Calculated Poisson's ratio, minimum optical phonon frequency and Debye temperature for crystals that contain rubidium

Calculated values of the Poisson's ratio, minimum optical phonon frequency and Debye temperature are reported for 11 crystals that contain rubidium. All calculations were performed with UPET at the PET-OMAD-S level.

```
crystal            structure  Poisson's ratio  min. optical phonon at Γ (cm⁻¹)  elastic Debye temperature (K)
CsRbGeI5Br              Imm2            0.352                               11                             94
RbPbI3      cubic perovskite            0.327                              −33                            109
RbTcO4                I4_1/a            0.312                               47                            189
Rb3As               P6_3/mmc            0.302                               33                            118
RbAu3Se2               P-3m1            0.284                               36                             97
Rb2MoO4               spinel            0.273                               36                            265
Rb2NaRhF6              Fm-3m            0.272                               62                            302
RbGaSbH                 P3m1            0.253                               71                            210
Rb2NbVO6               Fm-3m            0.230                             −336                            653
RbBC7                   Amm2            0.227                               59                            714
RbKH2                 P4/mmm            0.220                               61                            242
```

The upper end of the Poisson's ratio range is occupied by CsRbGeI5Br (0.352) and the lower end by RbKH2 (0.220). As a general tendency, crystals whose Poisson's ratio is higher have a lower Debye temperature. This tendency is not followed by RbTcO4 and RbAu3Se2. Although the Poisson's ratio of RbTcO4 is higher (0.312 against 0.284), its Debye temperature of 189 K is higher than the 97 K of RbAu3Se2. The occurrence of negative values among the tabulated phonon frequencies corresponds to imaginary modes, from which it is concluded that the structure is not stable in this form.